Below are r2SCAN values of distance to the site's neighbours, change in volume per atom and density of states near the Fermi level for 13 zinc-doped crystals, obtained with the unnamed code.

```
crystal    crystal structure                                                               defect  mean distance to neighbours (Å)  change in volume (%)  DOS within 0.4 eV of the Fermi level (states/eV per atom)
Sc9Al3O2               P-3m1                                           Zn-doped, cell of 28 atoms                           3.1024                 -0.39                                                      0.830
V3Cu2                 I4/mmm                                           Zn-doped, cell of 25 atoms                           2.7191                  0.65                                                      0.717
TiAu                  P4/nmm                                           Zn-doped, cell of 32 atoms                           2.9646                 -0.55                                                      0.527
ScAl                    R-3m  Zn-doped, +4.5% biaxial strain in the (111) plane, cell of 32 atoms                           2.9568                 -0.10                                                      0.521
GaInSb2                   Cm                                           Zn-doped, cell of 32 atoms                           2.8793                 -0.45                                                      0.359
AlCo2Si2               P-3m1                                           Zn-doped, cell of 45 atoms                           2.3782                  0.05                                                      0.353
Zr5Ga2C3                R-3m                                           Zn-doped, cell of 30 atoms                           3.1794                  0.14                                                      0.334
Al5Cu3Ru2             P4/mmm                                           Zn-doped, cell of 40 atoms                           2.7616                  0.11                                                      0.322
SrPd2As2              P4/mmm                                           Zn-doped, cell of 30 atoms                           2.5866                  1.08                                                      0.310
AlGa8Ni6                 R-3                                           Zn-doped, cell of 30 atoms                           2.4372                 -0.07                                                      0.277
AlGaPN                  Pmm2                                           Zn-doped, cell of 32 atoms                           2.2186                 -0.20                                                      0.114
GaB2Sb2As               P3m1                                           Zn-doped, cell of 24 atoms                           2.4606                  2.87                                                      0.082
In6PN5                  P3m1                                           Zn-doped, cell of 48 atoms                           2.1000                 -1.01                                                      0.057
```

A larger distance to the site's neighbours tends to go with a higher density of states near the Fermi level. Compared with Zn-doped V3Cu2, Zn-doped Zr5Ga2C3 has a larger distance to the site's neighbours, 3.1794 Å against 2.7191 Å, but a lower density of states near the Fermi level, 0.334 states/eV per atom against 0.717 states/eV per atom. The trend also fails for Zn-doped SrPd2As2 versus Zn-doped AlCo2Si2, where the larger distance to the site's neighbours of Zn-doped SrPd2As2 (2.5866 Å vs. 2.3782 Å) is accompanied by a lower density of states near the Fermi level (0.310 states/eV per atom vs. 0.353 states/eV per atom). Among these crystals, Zn-doped Sc9Al3O2 shows the highest density of states near the Fermi level and Zn-doped In6PN5 the lowest, with 0.830 states/eV per atom and 0.057 states/eV per atom. Zn-doped V3Cu2 and Zn-doped Al5Cu3Ru2 have nearly the same distance to the site's neighbours (2.7191 Å and 2.7616 Å) but clearly different densities of states near the Fermi level (0.717 states/eV per atom and 0.322 states/eV per atom).